Computed surface energy, ionisation energy and minimum direct gap for films that contain oxygen

This table gives the surface energy, ionisation energy and minimum direct gap of 6 films that contain oxygen. All values were calculated with PBEsol using Quantum ESPRESSO.

```
crystal      crystal structure    film  surface energy (J/m²)  ionisation energy (eV)  minimum direct gap (eV)
AgBiO2(010)               C2/m   8.8 Å                    0.4                   4.626                     1.17
MoPbO4(001)             I4_1/a   6.0 Å                    0.2                   7.086                     3.17
SiO2(100)             P4_32_12   7.6 Å                    0.5                   8.054                     5.65
TiSiO4(100)               C2/m   4.4 Å                    1.3                   5.983                     1.82
CdO(110)           zinc blende  10.8 Å                    0.8                   5.768                     0.41
HfTiO4(001)               C2/m  14.4 Å                    1.5                   6.220                     2.94
```

Of the crystals in the table, HfTiO4(001) has the highest surface energy (1.5 J/m²) and MoPbO4(001) the lowest (0.2 J/m²). In this table I see no clear relation between the minimum direct gap and the surface energy.